The table lists outward shift of the neighbours, maximum shift of a host atom and gap between filled and empty levels for 16 point defects in crystals that contain molybdenum, calculated with GFN1-xTB in tblite.

```
crystal     crystal structure                                                                                 defect  mean outward shift of neighbours (Å)  max. shift of a host atom (Å)  gap between filled and empty levels (eV)
W2Mo2SeS7                  Cm                                              S vacancy (site 4 of 7), cell of 23 atoms                                 −0.06                          0.079                                      0.09
W2Mo2TeSe7               P3m1                                             W vacancy (next to 6 Se), cell of 35 atoms                                  0.00                          0.053                                      0.00
WMoSe4                  P-6m2  Se vacancy (next to 3 Mo), −1.2% biaxial strain in the (0001) plane, cell of 23 atoms                                 −0.13                          0.217                                      0.43
Mo3Se2S4                    –                                              S-on-Se antisite, sheet, cell of 36 atoms                                  0.00                          0.044                                      1.27
W3MoSe2S6                P3m1                                              W vacancy (site 2 of 3), cell of 35 atoms                                 −0.05                          0.102                                      0.00
WMoS4                   P-3m1                                              S vacancy (site 3 of 4), cell of 47 atoms                                 −0.09                          0.139                                      0.11
WMoSeS3                  P3m1                                              S vacancy (site 2 of 6), cell of 35 atoms                                 −0.11                          0.137                                      0.67
W2Mo2Se3S5                 Pm                              Mo-on-W antisite (next to 4 S and 2 Se), cell of 24 atoms                                  0.03                          0.040                                      1.24
W3MoS8                  P-6m2                                        S-on-W antisite (site 2 of 2), cell of 48 atoms                                 −0.01                          0.081                                      0.26
WMoSe2S2                 P3m1                                              S vacancy (site 2 of 4), cell of 35 atoms                                 −0.13                          0.163                                      0.48
WMo3Se8                  Pmm2                                             Se vacancy (site 3 of 4), cell of 23 atoms                                 −0.31                          0.376                                      0.10
MoS2                      R3m    S vacancy (site 2 of 2), +1.5% biaxial strain in the (0001) plane, cell of 35 atoms                                 −0.10                          0.202                                      0.78
W3MoSe8                  Pmm2                                       Mo-on-W antisite (site 1 of 3), cell of 24 atoms                                  0.03                          0.029                                      1.21
W3MoSe4S4                Pmm2                                    Se vacancy (next to 1 Mo and 2 W), cell of 23 atoms                                 −0.09                          0.155                                      0.57
W3MoSe6S2                  Pm                                              W vacancy (site 1 of 3), cell of 23 atoms                                  0.02                          0.502                                      0.00
MoSeS                  P6_3mc                 Se vacancy, +1.5% biaxial strain in the (0001) plane, cell of 23 atoms                                 −0.13                          0.206                                      0.48
```

Where the outward shift of the neighbours is larger, the maximum shift of a host atom is mostly smaller. The trend does not hold for the W vacancy in W3MoSe6S2 and the S vacancy in WMoSeS3. The W vacancy in W3MoSe6S2 has the larger outward shift of the neighbours, 0.02 Å against −0.11 Å, but its maximum shift of a host atom is larger, 0.502 Å against 0.137 Å.